**Work function and density of states near the Fermi level across films with (100) faces**

The numbers below are calculated, not measured. They give work function and density of states near the Fermi level for 10 films with (100) faces, from vdW-DF-C09 runs in SIESTA 5.4.2. The structures were relaxed with PBEsol before these calculations.

```
crystal           crystal structure                    film  work function (eV)  DOS within 0.2 eV of the Fermi level (states/eV per atom)
ZrTi5N6(100)                   C2/m                  19.2 Å                 3.0                                                       0.43
SrNi2Ge2(100)                I4/mmm                   6.2 Å                 3.3                                                       0.54
Al4CuRu(100)                   I422                   5.9 Å                 4.1                                                       0.71
TaWSi4(100)                    Cmmm                   6.9 Å                 4.2                                                       0.71
MnGaNi2(100)                 I4/mmm                   7.5 Å                 4.3                                                       0.75
NiSi(100)                      Pmmn                   8.9 Å                 4.7                                                       0.39
Pt2SiGe(100)                   Pmma                   9.8 Å                 4.9                                                       0.19
Pd2Pt3(100)                    C2/m                  12.0 Å                 5.3                                                       1.77
Cu3Se2(100)                 P-42_1m                   6.2 Å                 5.5                                                       0.74
Ti3Ir3S2O10(100)                  –  10 Å, S at the surface                 6.2                                                       0.61
```

There is no clear trend between density of states near the Fermi level and work function in these crystals. For density of states near the Fermi level, Pd2Pt3(100) is at the top with 1.77 states/eV per atom. Pt2SiGe(100) is at the bottom with 0.19 states/eV per atom.